## Calculated transverse speed of sound, heat capacity at 300 K, Young's modulus and density of crystals of three elements

Given: the transverse speed of sound, heat capacity at 300 K, Young's modulus and density of 10 crystals of three elements, as calculated with PBEsol in VASP.

```
crystal            transverse speed of sound (km/s)  isobaric heat capacity at 300 K (J/(K·mol of atoms))  Young's modulus (GPa)  density (g/cm³)
Ti2NbB6 (R-3m)                                6.847                                                  15.2                 584.59              5.4
K3Cu3As2 (R-3m)                               1.828                                                  25.0                  34.55              4.0
La4Se3S (Pm-3m)                               2.415                                                  24.7                  97.62              6.4
K4TeSe (P4/mmm)                               1.760                                                  25.3                  19.83              2.5
Pd2PtTe6 (R-3)                                1.922                                                  24.8                  86.04              9.0
KLiTe (P4/nmm)                                1.961                                                  24.3                  31.74              3.3
Y4CdHg3 (Im-3m)                               1.748                                                  25.7                  73.01              9.0
SrAu2Si2 (I4/mmm)                             2.221                                                  24.3                 118.16              9.2
TaNbW2 (Pmmm)                                 2.251                                                  24.3                 222.41             16.2
Al4RuOs (Cmmm)                                4.158                                                  21.7                 335.68              8.0
```

At 25.7 J/(K·mol of atoms), the heat capacity at 300 K of Y4CdHg3 is the highest. At 15.2 J/(K·mol of atoms), that of Ti2NbB6 is the lowest. As a tendency, the transverse speed of sound is lower where the heat capacity at 300 K is higher. Compare La4Se3S and KLiTe: La4Se3S has the higher heat capacity at 300 K (24.7 J/(K·mol of atoms), 24.3 J/(K·mol of atoms)), but the higher transverse speed of sound (2.415 km/s, 1.961 km/s).